### Crystals of space group I4_1/amd that contain carbon: volume per atom and formation energy

The table lists volume per atom and formation energy for 6 crystals of space group I4_1/amd that contain carbon, calculated with PET-OMAD-S in UPET 0.3.1. The column for mean atomic mass is computed from the formula alone.

| crystal | mean atomic mass (u) | volume per atom (Å³) | formation energy (eV/atom) |
|---|---|---|---|
| TiNbC2 | 41 | 10.47 | -0.823 |
| Ge2C | 52 | 15.13 | 0.550 |
| HfTiC2 | 63 | 11.15 | -0.917 |
| TiTaC2 | 63 | 10.43 | -0.892 |
| ZrHfC2 | 73 | 12.49 | -0.970 |
| HfNbC2 | 74 | 11.56 | -0.855 |

No clear relation between mean atomic mass and volume per atom is seen in this table. The mean volume per atom is 10.68 Å³ among the 3 crystals that contain titanium and 13.06 Å³ among the rest.